## Calculated defect formation energy, gap between filled and empty levels and maximum shift of a host atom for point defects in crystals that contain oxygen

Below are 12 point defects in crystals that contain oxygen. Their defect formation energy, gap between filled and empty levels and maximum shift of a host atom come from r2SCAN calculations carried out in the unnamed code.

```
crystal,crystal structure,defect,defect formation energy (eV),gap between filled and empty levels (eV),max. shift of a host atom (Å)
ZrTi3O8,Cmmm,"Zr-on-Ti antisite (site 1 of 2), cell of 24 atoms",-0.87,2.6,0.1
GeSn3O8,P2/m,"Sn-on-Ge antisite, cell of 48 atoms",-0.48,1.9,0.1
Si2GeO6,C2,"Li interstitial, cell of 37 atoms",0.32,0.0,0.6
SiO2,P6_322,"O vacancy (site 2 of 2), cell of 35 atoms",1.18,5.9,0.4
ZnO,R3m,"H interstitial, cell of 33 atoms",1.54,0.0,0.6
HfZn2SnO6,R3,"Sn-on-Zn antisite (site 2 of 2), cell of 40 atoms",2.68,1.8,0.3
Al3GaO6,R3,"Li interstitial, cell of 41 atoms",2.76,0.0,0.3
AlGa3O6,R3,"Ga-on-Al antisite, cell of 40 atoms",3.12,4.1,0.1
LiRuBi2O6,P2_1/c,"Li vacancy, cell of 39 atoms",3.81,0.0,0.3
NiO,P4_2/mmc,"O vacancy, cell of 31 atoms",3.98,0.0,0.1
La4MgS6O,P6_3mc,"S vacancy (5-fold site), cell of 23 atoms",4.46,1.0,0.4
Si3SnO8,C2/m,"O vacancy (next to 2 Si and 1 Sn), cell of 47 atoms",5.06,3.9,0.4
```

A mean gap between filled and empty levels of 3.3 eV holds for the 3 crystals that contain silicon, against 1.3 eV for the rest. Sorting the crystals by maximum shift of a host atom gives no clear pattern in their gap between filled and empty levels. Defect energies are given for neutral defects, with atoms exchanged with the pure elements.